## Crystals of four elements: formation energy and elastic constant C44

For 9 crystals of four elements, the formation energy and elastic constant C44 were calculated with MACE-MPA-0 using MACE, and the results are collected below.

```
crystal     structure  formation energy (eV/atom)  C44 (GPa)
Li3Ag3SbAs       P3m1                      -0.308       5.47
Al2Ga6As7N       P3m1                      -0.318      28.41
CoNiRu2Si8        R3m                      -0.359      38.51
Li2MnCoP2       P-4m2                      -0.692      35.06
HfTi3Al2C2       P3m1                      -0.707      85.34
Ag2SnPbO4       P-6m2                      -0.797       9.98
ScInPdPt        F-43m                      -0.902      68.99
Sc2GaInO6       P-6m2                      -2.687      79.80
Ba2ZrHfO6       Fm-3m                      -3.454      82.91
```

Looking at the elastic constant C44, Li3Ag3SbAs is at the low end of the table with 5.47 GPa and HfTi3Al2C2 at the high end with 85.34 GPa. The formation energy mostly falls as the elastic constant C44 rises. CoNiRu2Si8 does not fit this tendency. Its elastic constant C44 is higher than that of Ag2SnPbO4 (38.51 GPa against 9.98 GPa), yet its formation energy is higher (-0.359 eV/atom against -0.797 eV/atom).